### Crystals that contain gallium: volume per atom and density

This data set holds 10 crystals that contain gallium with their volume per atom and density, all calculated with PBE using VASP 6.6.1. Volumes from PBE are usually slightly larger than measured ones, which makes the densities slightly too low.

```
crystal          structure  volume per atom (Å³)  density (g/cm³)
Ga2SiS                P2/m                  27.2             3.04
GaF              CsCl type                  15.8             4.65
GaAl3N4             I4/mmm                   8.8             4.89
Sc3Ga2As            P4/mmm                  19.2             5.03
GaN2                P6/mmm                  10.3             5.26
GaF3                 Pm-3n                   9.3             5.63
GaN                  Fd-3m                  11.9             5.83
Zn2Ga          cubic Laves                  17.1             6.51
GaInPb3   cubic perovskite                  40.1             6.67
GaRe2Sb3             P-3m1                  22.2            10.04
```

GaInPb3 came out with the largest volume per atom (40.1 Å³), while GaAl3N4 had the smallest (8.8 Å³). Across these crystals, the density and the volume per atom varied without any clear relation to each other. The density of each crystal equals its mean atomic mass divided by its volume per atom. Masses were taken in u and volumes in Å³, and the factor 1.6605 converted the result to g/cm³. The 3 crystals that contain nitrogen had a mean volume per atom of 10.3 Å³, the others one of 21.6 Å³.